### Point defects in crystals that contain selenium and their maximum gap near the Fermi level and maximum atomic spin moment

Table entries give the maximum gap near the Fermi level and maximum atomic spin moment for 9 point defects in crystals that contain selenium. These values come from PBE calculations carried out in SIESTA 5.4.2. The crystal structures had been relaxed with PBEsol before these calculations.

| crystal | crystal structure | defect | max. gap near the Fermi level (eV) | max. spin moment of an atom (μB) |
|---|---|---|---|---|
| Mn2TeSe | R-3m | Se vacancy, cell of 27 atoms | 0.34 | 4.1 |
| Ga2HgSe4 | I-4 | Sn-doped, cell of 35 atoms | 0.83 | 0.2 |
| SiSnSe2S2 | C2 | 10% Cl | 0.92 | 0.3 |
| MnZnSe2 | R3m | Zn vacancy, cell of 27 atoms | 0.29 | 4.5 |
| Al2GaInSe6 | P1 | 16.7% Ti | 0.89 | 0.8 |
| KFeSe2 | C2/c | Mg-doped, cell of 32 atoms | 0.28 | 3.0 |
| As2Se3 | – | As vacancy, sheet, cell of 29 atoms | 1.04 | 0.5 |
| ZnCd2Te2Se | Imm2 | V-doped, cell of 30 atoms | 0.37 | 2.8 |
| Rb4TiSe4 | P-43m | Ti vacancy, cell of 35 atoms | 2.23 | 0.6 |

Where the maximum atomic spin moment is larger, the maximum gap near the Fermi level is mostly smaller. The tendency does not hold for the Ti vacancy in Rb4TiSe4 and Sn-doped Ga2HgSe4. Of the two, the Ti vacancy in Rb4TiSe4 has the larger maximum atomic spin moment, at 0.6 μB compared with 0.2 μB. Its maximum gap near the Fermi level, however, is larger: 2.23 eV compared with 0.83 eV. The maximum atomic spin moment ranges from 0.2 μB for Sn-doped Ga2HgSe4 to 4.5 μB for the Zn vacancy in MnZnSe2.